Density of states near the Fermi level and minimum optical phonon frequency for a set of crystals that contain carbon

For each of 6 crystals that contain carbon, the table lists the density of states near the Fermi level and minimum optical phonon frequency. These are computed values, obtained with optB86b-vdW as implemented in VASP.

| crystal | DOS within 0.2 eV of the Fermi level (states/eV per atom) | min. optical phonon at Γ (cm⁻¹) |
|---|---|---|
| TaNbC2 (P4/mmm) | 0.3 | 177.30 |
| ZrRu3C (Pm-3m) | 0.3 | 157.94 |
| Ru3GaC (Pm-3m) | 1.0 | -72.93 |
| InC (P6_3/mmc) | 0.5 | 63.31 |
| Re3SnC (Pm-3m) | 1.1 | -124.60 |
| TaC (P6_3/mmc) | 0.4 | 172.34 |

In most cases, the crystals with a higher density of states near the Fermi level are those with a lower minimum optical phonon frequency. Compare TaC with ZrRu3C. The density of states near the Fermi level of TaC is higher (0.4 states/eV per atom against 0.3 states/eV per atom), while its minimum optical phonon frequency is higher (172.34 cm⁻¹ against 157.94 cm⁻¹), contrary to the tendency. The table lists the phonon frequencies. A value below zero should be understood as an imaginary frequency, which shows that this form of the structure is not stable.